Below you will find 16 crystals of space group P4/mmm that contain aluminium with their mean nearest-neighbour distance and bulk modulus, all of them computed with PBEsol in the unnamed code.

```
crystal    mean nearest-neighbour distance (Å)  bulk modulus (GPa)
Mn6AlAgC2                                 2.06                 199
HfZn2Al                                   2.81                 116
Sc2AlGa                                   2.88                  81
TiAlBi2O6                                 2.07                 196
TiAl2Pt                                   2.68                 150
Al5PtW2                                   2.71                 173
Al4Ni3Rh                                  2.49                 181
Ba2AlSbO6                                 2.13                 152
TaAl5CuW                                  2.66                 153
Al5AgWMo                                  2.72                 155
Sr2NbAlO6                                 2.08                 177
Al2CoAg                                   2.54                 137
Al3NiAg2                                  2.62                 126
LaYAl2O6                                  2.01                 210
Al5RhWMo                                  2.70                 167
MnAl                                      2.58                 147
```

- The bulk modulus and the mean nearest-neighbour distance mostly move in opposite directions here: when the bulk modulus is higher, the mean nearest-neighbour distance tends to be smaller.
- This does not hold for Al5PtW2 and Al2CoAg. Although Al5PtW2 has a higher bulk modulus, 173 GPa against 137 GPa, its mean nearest-neighbour distance of 2.71 Å is larger than the 2.54 Å of Al2CoAg.
- Of Al5AgWMo and Al3NiAg2, Al5AgWMo has the higher bulk modulus, 155 GPa to 126 GPa, and still its mean nearest-neighbour distance (2.72 Å) is larger than that of Al3NiAg2 (2.62 Å). So this pair breaks the tendency too.
- Ba2AlSbO6 and TaAl5CuW have nearly the same bulk modulus (152 GPa and 153 GPa), but clearly different mean nearest-neighbour distances: 2.13 Å against 2.66 Å.